# Calculated minimum direct gap, mean nearest-neighbour distance and density of crystals that contain sulfur

For each of 10 crystals that contain sulfur, the table shows the minimum direct gap, mean nearest-neighbour distance and density. These are calculated values (PBE+D3(BJ), VASP 6.6.1).

| crystal | structure | minimum direct gap (eV) | mean nearest-neighbour distance (Å) | density (g/cm³) |
|---|---|---|---|---|
| Al2SeS | P6_3mc | 2.35 | 2.382 | 3.0 |
| Al4Se3S | Pm | 1.22 | 2.400 | 3.3 |
| Al2Ga5InS8 | P3m1 | 1.45 | 2.359 | 3.7 |
| ZrSO | P-4m2 | 1.50 | 2.205 | 4.0 |
| Sn2SeS3 | P2_1/m | 0.96 | 2.607 | 4.9 |
| Ga3In5Se5S3 | Pm | 0.59 | 2.506 | 5.0 |
| Mo2TeS3 | Imm2 | 0.66 | 2.450 | 6.0 |
| Mo2TeSe2S | P2_1/m | 1.19 | 2.492 | 6.8 |
| Hf5Se4S6 | Cm | 0.64 | 2.566 | 6.8 |
| Bi2S2O | P4/nmm | 0.89 | 2.508 | 7.7 |

The range of minimum direct gap runs from 0.59 eV for Ga3In5Se5S3 up to 2.35 eV for Al2SeS. Where the minimum direct gap is larger, the mean nearest-neighbour distance is usually smaller. The tendency does not hold for Sn2SeS3 and Ga3In5Se5S3. With 0.96 eV, Sn2SeS3 has a larger minimum direct gap than Ga3In5Se5S3 (0.59 eV), while its mean nearest-neighbour distance, 2.607 Å, is larger than that of Ga3In5Se5S3 (2.506 Å). The 3 crystals that contain aluminium have a mean minimum direct gap of 1.67 eV, the rest one of 0.92 eV.